This table holds distance to the site's neighbours, change in volume per atom and density of states near the Fermi level of 10 point defects in crystals that contain aluminium. Each value is an r2SCAN result from the unnamed code.

| crystal | crystal structure | defect | mean distance to neighbours (Å) | change in volume (%) | DOS within 0.4 eV of the Fermi level (states/eV per atom) |
|---|---|---|---|---|---|
| Ti3VAl2C2 | P3m1 | Mn-doped, cell of 32 atoms | 2.101 | -0.74 | 0.41 |
| Ta4AlC3 | P6_3/mmc | 4.17% Ti | 2.205 | -0.47 | 0.29 |
| Nb2AlC | P6_3/mmc | Hf-doped, cell of 32 atoms | 2.229 | 0.63 | 0.34 |
| Al6CoRh2Ru3 | Cmmm | Ni-doped, cell of 48 atoms | 2.586 | 0.16 | 0.42 |
| Al5Mo | P6_322 | W-doped, cell of 36 atoms | 2.774 | -0.03 | 0.18 |
| Ti2AlN | P6_3/mmc | 25% Si | 2.815 | -1.57 | 0.42 |
| AlPd | P2_13 | Au-doped, cell of 32 atoms | 2.818 | 0.62 | 0.21 |
| AlPt3 | I4/mcm | Pb-doped, cell of 32 atoms | 2.860 | 2.04 | 0.51 |
| Zn3Al2Pt3 | Pm | Pb-doped, cell of 32 atoms | 2.980 | 4.50 | 0.28 |
| Ti2AlC | P6_3/mmc | 12.5% Sn | 2.991 | 0.81 | 0.36 |

Of all entries, Pb-doped Zn3Al2Pt3 shows the largest change in volume per atom (4.50 %) and Ti2AlN with 25% Si the smallest (-1.57 %). The table shows a tendency: a larger distance to the site's neighbours goes mostly with a larger change in volume per atom. The tendency does not always hold. For Ti2AlN with 25% Si, the distance to the site's neighbours is larger than for Hf-doped Nb2AlC (2.815 Å against 2.229 Å), and still its change in volume per atom is smaller (-1.57 % against 0.63 %). Averaged over the 3 crystals that contain titanium, the change in volume per atom comes to -0.50 %. Over the others it comes to 1.06 %.